### Computed formation energy and lattice parameter a of crystals of space group P6/mmm that contain cobalt

Using SevenNet 0.13.0 and SevenNet-l3i5, the formation energy and lattice parameter a were calculated for 17 crystals of space group P6/mmm that contain cobalt. The results are tabulated below. The mean atomic mass column follows from the formula of each crystal and is included for reference.

```
crystal   formation energy (eV/atom)  mean atomic mass (u)   a (Å)
CoSi2                          0.168                 38.37  3.9638
LaCo5                         -0.069                 72.26  5.0369
FeCoSn2                       -0.104                 88.05  5.2953
GdCo5                         -0.136                 75.32  4.9447
CoSn                          -0.137                 88.82  5.2983
YCo5                          -0.148                 63.93  4.9342
MgCo6Ge6                      -0.261                 62.59  5.0734
MgGa6Co6                      -0.268                 61.25  4.9909
YCo4B                         -0.328                 55.91  5.0222
TiCo6Ge6                      -0.336                 64.40  5.0336
ZrCo6Ge6                      -0.360                 67.74  5.0694
YCo3NiB                       -0.361                 55.87  4.9668
TiAl6Co6                      -0.460                 43.34  4.9162
MgCo6Si6                      -0.483                 42.03  4.8948
ZrCo3B2                       -0.591                 48.27  4.8739
TiCo6Si6                      -0.594                 43.84  4.8654
LaCo3Si2                      -0.660                 61.98  5.3615
```

Of all entries, LaCo3Si2 shows the largest lattice parameter a (5.3615 Å). At the other end stands CoSi2, with 3.9638 Å. In general, the mean atomic mass rises with the lattice parameter a, though not in every case. LaCo3Si2 and GdCo5 run counter to this tendency. LaCo3Si2 has the larger lattice parameter a of the two, 5.3615 Å against 4.9447 Å, but a lower mean atomic mass, 61.98 u against 75.32 u. With lattice parameters a of 4.9447 Å and 4.9162 Å, GdCo5 and TiAl6Co6 are nearly alike in this respect, but their mean atomic masses, 75.32 u and 43.34 u, are clearly apart. Splitting the table by whether the crystals contain silicon gives mean lattice parameters a of 4.7714 Å for those 4 and 5.0351 Å for the rest.